### Calculated Poisson's ratio and longitudinal speed of sound of crystals that contain tin

Below are 14 crystals that contain tin with their Poisson's ratio and longitudinal speed of sound. All values come from MACE-MPA-0 calculations run in MACE 0.3.16.

| crystal | structure | Poisson's ratio | longitudinal speed of sound (km/s) |
|---|---|---|---|
| HfTi2SnO8 | P2 | 0.365 | 6.44 |
| TaSnC2 | P-4m2 | 0.359 | 4.34 |
| Nb6AlSnC2 | Fm-3m | 0.353 | 5.78 |
| GeSnSeS | P4/mmm | 0.310 | 4.23 |
| Ba3GeSnB6O16 | P1 | 0.305 | 4.87 |
| Ba2SnO4 | Pbam | 0.304 | 4.54 |
| Li2Ga2CdSn | R3m | 0.290 | 3.44 |
| Si11Sn | Cm | 0.279 | 6.50 |
| SrSnPb2 | P4/mmm | 0.279 | 2.61 |
| La10Sn6ICl | P-31m | 0.256 | 3.49 |
| BaCaSn2O6 | Fm-3m | 0.251 | 6.52 |
| Ba3ZrSn2O9 | P4/mmm | 0.250 | 6.14 |
| Si2GeSnO8 | P1 | 0.239 | 4.80 |
| Ba2TiSnO6 | Fm-3m | 0.235 | 6.43 |

Across the table the Poisson's ratio ranges from 0.235 for Ba2TiSnO6 to 0.365 for HfTi2SnO8. Knowing the longitudinal speed of sound of a crystal in this table says little about its Poisson's ratio. Similar longitudinal speeds of sound do not imply similar Poisson's ratios: HfTi2SnO8 and BaCaSn2O6 have longitudinal speeds of sound of 6.44 km/s and 6.52 km/s but Poisson's ratios of 0.365 and 0.251.